### Calculated volume per atom and density of states near the Fermi level of crystals that contain tungsten

None of the numbers below were measured. The volume per atom and density of states near the Fermi level of these 9 crystals that contain tungsten were calculated with MS2 in VASP. The average atomic mass comes from the chemical formula rather than from the calculations.

<table>
<tr><th>crystal</th><th>structure</th><th>volume per atom (Å³)</th><th>DOS within 0.2 eV of the Fermi level (states/eV per atom)</th><th>mean atomic mass (u)</th></tr>
<tr><td>ZrNbWC3</td><td>P3m1</td><td>11.34</td><td>0.34</td><td>67</td></tr>
<tr><td>Ta3W5</td><td>Pmmm</td><td>16.14</td><td>0.49</td><td>183</td></tr>
<tr><td>TiWSi4</td><td>F222</td><td>13.61</td><td>0.29</td><td>57</td></tr>
<tr><td>AlRu3W2</td><td>P4/mmm</td><td>14.00</td><td>0.78</td><td>116</td></tr>
<tr><td>WMo2</td><td>P4/mmm</td><td>15.62</td><td>0.51</td><td>125</td></tr>
<tr><td>ZrWSi4</td><td>F222</td><td>14.81</td><td>0.24</td><td>65</td></tr>
<tr><td>HfWSi4</td><td>F222</td><td>14.53</td><td>0.24</td><td>79</td></tr>
<tr><td>TiWCN</td><td>R3m</td><td>10.01</td><td>0.32</td><td>64</td></tr>
<tr><td>WMo3N4</td><td>P-6m2</td><td>10.00</td><td>0.33</td><td>66</td></tr>
</table>

A higher mean atomic mass mostly comes with a higher density of states near the Fermi level. The trend does not hold for HfWSi4 and TiWCN. With 79 u against 64 u, HfWSi4 is the one whose mean atomic mass is higher, but its density of states near the Fermi level is lower (0.24 states/eV per atom against 0.32 states/eV per atom). Averaged over the 3 crystals that contain silicon, the density of states near the Fermi level is 0.26 states/eV per atom. Averaged over all the others, it is 0.46 states/eV per atom.